### Selenium-doped crystals: distance to the site's neighbours and maximum gap near the Fermi level

The table below lists 7 selenium-doped crystals. For each crystal it gives the distance to the site's neighbours and maximum gap near the Fermi level. All values were calculated with HSE06 in VASP.

```
crystal     crystal structure                      defect  mean distance to neighbours (Å)  max. gap near the Fermi level (eV)
Ba3SrTa2O9             P6_3/m  Se-doped, cell of 30 atoms                            2.797                                3.44
MgTe                      R3m  Se-doped, cell of 42 atoms                            2.617                                3.29
CuScO2               P6_3/mmc  Se-doped, cell of 32 atoms                            2.267                                3.21
SiN2                     Pa-3  Se-doped, cell of 24 atoms                            1.968                                2.80
Mg3BN3               P6_3/mmc  Se-doped, cell of 56 atoms                            2.430                                1.77
SiC                    P6_3mc  Se-doped, cell of 48 atoms                            2.061                                1.13
InSb              zinc blende  Se-doped, cell of 32 atoms                            2.856                                0.80
```

Sorting the crystals by distance to the site's neighbours does not sort them by maximum gap near the Fermi level. No clear link between the two appears here. Let us start with the distance to the site's neighbours. Se-doped InSb has the largest distance to the site's neighbours in the table, at 2.856 Å. Se-doped SiN2 has the smallest, at 1.968 Å.